The mean nearest-neighbour distance and surface energy of films that contain hafnium compared

The table below lists the mean nearest-neighbour distance and surface energy of 9 films that contain hafnium, all calculated with PET-OMat-S in UPET 0.3.1.

| crystal | crystal structure | film | mean nearest-neighbour distance (Å) | surface energy (J/m²) |
|---|---|---|---|---|
| HfTa2C3(001) | Immm | 19.2 Å | 2.226 | 3.3 |
| HfO2(001) | rutile | 4.8 Å | 1.999 | 2.2 |
| Hf4Al2CN(11-20) | P-3m1 | 4.8 Å | 2.302 | 2.1 |
| HfTiMo2Si4(100) | C2/m | 18.8 Å | 2.507 | 2.0 |
| ZrHfSn(10-10) | P-62m | 6.7 Å | 2.956 | 1.6 |
| HfMoN2(11-20) | P-6m2 | 5.4 Å | 2.119 | 1.3 |
| ZrHfTiN3(010) | Imm2 | 4.5 Å | 2.146 | 1.2 |
| HfVO4(010) | Cmmm | 6.7 Å | 1.934 | 0.7 |
| HfPtSe2S2(110) | Imm2 | 15.8 Å | 2.467 | 0.5 |

In this set of crystals, knowing the mean nearest-neighbour distance tells us little about the surface energy.